What follows is a set of 6 crystals that contain silicon, with the minimum direct gap and effective hole mass of each worked out by calculation with HSE06 in the unnamed plane-wave code. Before any of these values were calculated, the structures were relaxed using r2SCAN.

```
crystal	structure	minimum direct gap (eV)	hole mass (mₑ)
La2MgSiO6	R-3	5.6	1.71
CdAg2SiSe4	I-42m	1.4	0.73
CdCu2SiSeS3	Cm	2.1	0.49
CuSiAsS	R3m	1.3	0.37
Zn3Si2GeP6	C2	1.5	0.28
CdCu2SiTe3Se	Cm	1.2	0.24
```

No crystal in the table has an effective hole mass above that of La2MgSiO6, which comes to 1.71 mₑ, and none falls below that of CdCu2SiTe3Se, at 0.24 mₑ. The minimum direct gap and the effective hole mass move together for most of these crystals, a larger minimum direct gap generally coming with a larger effective hole mass.

The comparison of CdCu2SiSeS3 with CdAg2SiSe4 goes against the trend. With 2.1 eV to 1.4 eV, CdCu2SiSeS3 has the larger minimum direct gap, but with 0.49 mₑ to 0.73 mₑ, its effective hole mass is the smaller of the two. Among the 3 crystals that contain copper, the mean effective hole mass comes to 0.37 mₑ, whereas the other crystals average 0.91 mₑ.